We calculate the density of states near the Fermi level, distance to the site's neighbours, change in volume per atom and substitution energy of 12 point defects in crystals that contain platinum with rev-vdW-DF2, running VASP 6.6.1, and collect the results in this table.

\begin{tabular}{lrrrrrr}
\hline
crystal & crystal structure & defect & DOS within 0.4 eV of the Fermi level (states/eV per atom) & mean distance to neighbours (Å) & change in volume (\%) & substitution energy (eV) \\
\hline
TiPtS4 & P-3m1 & Fe-doped, cell of 24 atoms & 0.3 & 2.349 & -2.66 & 3.632 \\
PtSe2 & CdI2 type & Au-doped, cell of 27 atoms & 0.3 & 2.645 & -0.31 & 1.290 \\
CrPtSe4 & P-3m1 & Sb-doped, cell of 24 atoms & 0.3 & 2.758 & 1.71 & 0.875 \\
HfPtSe4 & P-3m1 & P-doped, cell of 24 atoms & 0.2 & 2.382 & -1.83 & 0.676 \\
ZrPt2Se6 & P-3m1 & P-doped, cell of 36 atoms & 0.2 & 2.417 & -1.04 & 0.553 \\
TaPtSe4 & P-3m1 & Fe-doped, cell of 24 atoms & 0.5 & 2.400 & -2.44 & 0.243 \\
Pt3Se4S2 & P3m1 & Sb-doped, cell of 36 atoms & 0.2 & 2.659 & 1.30 & 0.230 \\
Pt5Se7S3 & P3m1 & As-doped, cell of 45 atoms & 0.3 & 2.499 & -0.74 & 0.139 \\
TiPtTe2Se2 & P-3m1 & Al-doped, cell of 24 atoms & 0.6 & 2.718 & 0.92 & 0.009 \\
PdPtTe2S2 & Pm & Cl-doped, cell of 24 atoms & 0.4 & 2.656 & 1.57 & -0.076 \\
PtSeS & P-3m1 & Ga-doped, cell of 24 atoms & 0.2 & 2.538 & -0.88 & -0.318 \\
PtSnSe4 & P-3m1 & Al-doped, cell of 24 atoms & 0.2 & 2.607 & -3.41 & -1.171 \\
\hline
\end{tabular}

In most cases, a crystal whose change in volume per atom is larger also has a larger distance to the site's neighbours. P-doped HfPtSe4 and Al-doped PtSnSe4 run against this tendency: P-doped HfPtSe4 has the larger change in volume per atom (-1.83 % against -3.41 %), yet its distance to the site's neighbours is smaller (2.382 Å against 2.607 Å). Defect energies here refer to neutral defects, with atoms exchanged with the pure elements.